We calculated the band gaps of 13 crystals that contain oxygen with PBE+D3, running the calculations in CP2K. The table gathers the results. The geometry of each crystal comes from an earlier relaxation with r2SCAN, a separate method. Unlike the other values, the mean atomic mass is simply worked out from the formula of each crystal.

```
crystal          band gap (eV)  mean atomic mass (u)
CsSe2O6 (Fd-3m)          0.000                 42.98
AgNO3 (R3m)              1.597                 33.97
CsS2O6 (Fd-3m)           0.000                 32.56
NaNO3 (R3m)              2.624                 17.00
HgNO3 (R3m)              0.000                 52.52
LiNO3 (R3m)              2.526                 13.79
La2O3 (P6/mmm)           1.474                 65.16
SnO2 (Pbcn)              1.231                 50.24
ZnCdCu2O4 (Pm)           0.000                 46.11
La2O3 (P-3m1)            3.836                 65.16
La2O3 (Ia-3)             3.596                 65.16
Mg2ZnCdO4 (Pm)           1.196                 36.30
SiO2 (P3_221)            5.888                 20.03
```

Plotting mean atomic mass against band gap for these crystals would give no clear trend.